The Poisson's ratio and transverse speed of sound given below were computed for 16 crystals of three elements at the PBEsol level, with the unnamed plane-wave code used for all runs.

```
crystal      structure  Poisson's ratio  transverse speed of sound (km/s)
Ta2Si3Ge          Amm2           0.1910                               3.8
Zr2GaSb3         P-4m2           0.2162                               3.0
TiMoN2        P6_3/mmc           0.2241                               5.5
Ta3NbC4           Cmmm           0.2279                               4.2
Ti2IrSi2        P4/mbm           0.2363                               4.0
TaNbN2             P-6           0.2524                               4.1
HfNiGe    half-Heusler           0.2608                               2.9
WSiC2              R3m           0.2889                               3.7
Ba3Ga2O6        I4/mmm           0.3042                               2.7
ThK2F6           P-62m           0.3116                               2.0
Ti2AlO5           Cmcm           0.3138                               4.5
LuNbO4            P2/c           0.3186                               2.9
AlCuRu2          I-4m2           0.3600                               2.7
TiVC               R3m           0.3827                               3.0
ZnCdO2             R3m           0.4052                               1.9
Ca2MgSe3            Cc           0.4245                               1.4
```

In terms of transverse speed of sound, TiMoN2 comes out on top with 5.5 km/s, and Ca2MgSe3 at the bottom with 1.4 km/s. Transverse speed of sound and Poisson's ratio run roughly against each other: the crystals with a higher transverse speed of sound mostly have a lower Poisson's ratio. An exception is found for Ti2AlO5 and Zr2GaSb3: Ti2AlO5 has the higher transverse speed of sound of the two (4.5 km/s against 3.0 km/s), yet its Poisson's ratio is higher (0.3138 against 0.2162). Averaged over the 4 crystals that contain titanium, the transverse speed of sound comes to 4.2 km/s, while the other crystals give a mean of 2.9 km/s.